### Crystals of space group I2_12_12_1: minimum optical phonon frequency and lattice parameter b

This table holds calculated minimum optical phonon frequency and lattice parameter b for 6 crystals of space group I2_12_12_1. The calculations used PET-OMat-S and were run in UPET 0.3.1.

```
crystal   min. optical phonon at Γ (cm⁻¹)  b (Å)
GaSbAsN                               -77  5.669
GaCuAsCl                               12  5.933
MgPbAsP                                48  6.160
InCuPI                                 49  6.114
SiGeSn2                                54  6.138
AlGaAsN                               112  5.151
```

We find no clear trend of the lattice parameter b with the minimum optical phonon frequency in this set. AlGaAsN and GaSbAsN mark the two ends of the minimum optical phonon frequency range. The value is 112 cm⁻¹ for AlGaAsN and -77 cm⁻¹ for GaSbAsN. Imaginary phonon frequencies are given as negative numbers in this table. Where one appears, the structure is not stable in this form.